Below are 12 films with (110) faces with their band gap and electron affinity, as calculated using GPAW 26.7.0 with PBEsol+D3(BJ). Structures used here had been relaxed beforehand with r2SCAN.

| crystal | crystal structure | film | band gap (eV) | electron affinity (eV) |
|---|---|---|---|---|
| HgS(110) | zinc blende | 10.4 Å | 0.53 | 5.04 |
| CdGeAs2(110) | I-42d | 8.4 Å | 0.63 | 4.34 |
| Ga2SeS(110) | Pmn2_1 | 10.4 Å | 1.42 | 4.16 |
| InSb(110) | zinc blende | 13.8 Å | 0.47 | 4.09 |
| GaAs(110) | zinc blende | 12.1 Å | 0.91 | 3.96 |
| GaSb(110) | zinc blende | 13.0 Å | 0.46 | 3.93 |
| MgTe(110) | rock salt | 8.4 Å | 0.94 | 3.93 |
| CuBr(110) | zinc blende | 4.0 Å | 1.42 | 3.28 |
| SrCaPCl(110) | P4/mmm | 6.1 Å | 1.15 | 2.49 |
| Li2SiO3(110) | Cmc2_1 | 4.7 Å | 3.93 | 1.64 |
| Rb2SiF6(110) | Fm-3m | 11.9 Å | 6.66 | 1.34 |
| CsKF2(110) | P4/mmm | 11.4 Å | 4.55 | 0.72 |

Band gap ranges from 0.46 eV for GaSb(110) up to 6.66 eV for Rb2SiF6(110). As a general tendency, a larger band gap goes with a smaller electron affinity in this table.

One exception: Ga2SeS(110) has the larger band gap (1.42 eV against 0.46 eV for GaSb(110)), yet its electron affinity (4.16 eV) is larger than that of GaSb(110) (3.93 eV). Comparing CdGeAs2(110) with InSb(110) gives another exception. The band gap is larger for CdGeAs2(110) (0.63 eV, compared with 0.47 eV for InSb(110)), yet the electron affinity of CdGeAs2(110) is larger (4.34 eV, compared with 4.09 eV for InSb(110)).